### Maximum shift of a host atom, defect formation energy and density of states near the Fermi level across a set of nitrogen interstitials in crystals that contain nitrogen

The table lists maximum shift of a host atom, defect formation energy and density of states near the Fermi level for 17 nitrogen interstitials in crystals that contain nitrogen, all calculated with PBEsol in the unnamed code.

| crystal | crystal structure | defect | max. shift of a host atom (Å) | defect formation energy (eV) | DOS within 0.4 eV of the Fermi level (states/eV per atom) |
|---|---|---|---|---|---|
| ZrN | rock salt | N interstitial, cell of 33 atoms | 0.30 | 6.95 | 0.3 |
| Ta4N5 | I4/m | N interstitial, cell of 37 atoms | 0.71 | 4.42 | 0.2 |
| V6WN7 | R-3 | N interstitial, cell of 29 atoms | 0.58 | 4.06 | 0.5 |
| CrMoCN | P-6m2 | N interstitial, cell of 33 atoms | 0.52 | 3.69 | 0.4 |
| TaWN2 | P-6m2 | N interstitial, cell of 37 atoms | 0.67 | 3.40 | 0.3 |
| Zr5HfN6 | C2/m | N interstitial, cell of 25 atoms | 0.30 | 3.00 | 0.3 |
| ZrHfCN | P4/mmm | N interstitial, cell of 33 atoms | 0.22 | 2.89 | 0.2 |
| ZrHfTi2N4 | I-4m2 | N interstitial, cell of 33 atoms | 0.62 | 2.80 | 0.4 |
| Zr3HfCN3 | Amm2 | N interstitial, cell of 33 atoms | 0.21 | 2.55 | 0.3 |
| Al5GaAs3N3 | P3m1 | N interstitial, cell of 49 atoms | 0.43 | 1.97 | 0.1 |
| Zr2CN | Pmmm | N interstitial, +3% biaxial strain in the (100) plane, cell of 33 atoms | 0.58 | 1.81 | 0.3 |
| Hf4BN3 | Pm-3m | N interstitial, cell of 33 atoms | 0.24 | 1.81 | 0.2 |
| Ta2NbN3 | P-62c | N interstitial, cell of 37 atoms | 0.09 | 0.79 | 0.1 |
| Sc3GeN2 | P6_3/mmc | N interstitial, cell of 37 atoms | 0.20 | -0.06 | 0.2 |
| Hf2AlN | P6_3/mmc | N interstitial, cell of 33 atoms | 0.12 | -0.77 | 0.4 |
| Ta4Nb4CN3 | P3m1 | N interstitial, cell of 49 atoms | 0.14 | -1.62 | 0.4 |
| Nb4CN2 | I-4m2 | N interstitial, cell of 36 atoms | 0.04 | -1.77 | 0.4 |

As a rule, a higher defect formation energy goes with a larger maximum shift of a host atom in this table. Against the trend, the maximum shift of a host atom of the N interstitial in ZrN (0.30 Å) is smaller than that of the N interstitial in ZrHfTi2N4 (0.62 Å), even though the defect formation energy of the N interstitial in ZrN is higher, 6.95 eV against 2.80 eV. The N interstitial in ZrHfCN and the N interstitial in Zr2CN also go against the tendency. The defect formation energy of the N interstitial in ZrHfCN is higher, 2.89 eV compared with 1.81 eV, but the maximum shift of a host atom of the N interstitial in ZrHfCN is smaller, 0.22 Å compared with 0.58 Å.